### How crystals of space group P2/m that contain nitrogen compare in lattice parameter b, Debye temperature and density

The table below lists the lattice parameter b, Debye temperature and density of 10 crystals of space group P2/m that contain nitrogen, all calculated with r2SCAN in VASP.

```
crystal     b (Å)  elastic Debye temperature (K)  density (g/cm³)
YGa2InN4   3.2428                            481            7.194
Y2ScGaN4   3.2727                            594            5.727
Y2ScInN4   3.3661                            597            6.114
LaSc2AlN4  3.2094                            612            5.064
YSc2InN4   3.2972                            669            5.769
Y2ScAlN4   3.2590                            678            5.159
YAl2InN4   3.1481                            686            5.976
Sc2AlInN4  3.1689                            737            5.418
YSc2AlN4   3.1983                            787            4.678
Sc2AlGaN4  3.0789                            809            4.963
```

Where the Debye temperature is higher, the density tends to be lower. The trend does not hold for YAl2InN4 and LaSc2AlN4. The Debye temperature of YAl2InN4 (686 K) exceeds that of LaSc2AlN4 (612 K), while the density of YAl2InN4 (5.976 g/cm³) is higher than the 5.064 g/cm³ of LaSc2AlN4.

On average, the density comes to 5.210 g/cm³ for the 6 crystals that contain aluminium and to 6.201 g/cm³ for the rest. The highest density belongs to YGa2InN4 (7.194 g/cm³) and the lowest to YSc2AlN4 (4.678 g/cm³). The density climbs steadily down the group, as the series Y2ScAlN4 5.159 g/cm³, Y2ScGaN4 5.727 g/cm³, Y2ScInN4 6.114 g/cm³ shows.